### Calculated mean nearest-neighbour distance and minimum direct gap of films that contain tellurium

We report here the mean nearest-neighbour distance and minimum direct gap of 11 films that contain tellurium, as calculated at the PBEsol level in GPAW 26.7.0.

```
crystal           crystal structure    film  mean nearest-neighbour distance (Å)  minimum direct gap (eV)
Cd2TeS(11-20)                  P3m1   4.3 Å                                 2.52                      2.3
Ca2TeSe(11-20)                  R3m   7.1 Å                                 2.81                      2.3
KNaTe(001)                     Pnma  13.9 Å                                 3.17                      1.9
Pb2TeS(11-20)                  R-3m   4.4 Å                                 2.77                      1.5
YAgTe2(100)                 P-42_1m   6.9 Å                                 2.80                      1.3
Ge3Sn2Te3S2(010)                 Cm   4.1 Å                                 2.63                      1.0
Ge2TeS(010)                      Cm  11.9 Å                                 2.54                      0.8
Ge3Te2S(010)                     Cm   6.1 Å                                 2.54                      0.7
Te2Se(100)                       C2  10.8 Å                                 2.65                      0.6
TaBiTe4(100)                 Pmn2_1   7.8 Å                                 2.71                      0.6
Sn3Te2Se(11-20)               P-3m1   8.7 Å                                 2.86                      0.6
```

Ca2TeSe(11-20) and YAgTe2(100) have almost the same mean nearest-neighbour distance (2.81 Å and 2.80 Å) but clearly different values of the minimum direct gap (2.3 eV and 1.3 eV). Within this set, the minimum direct gap does not vary with the mean nearest-neighbour distance in any systematic way.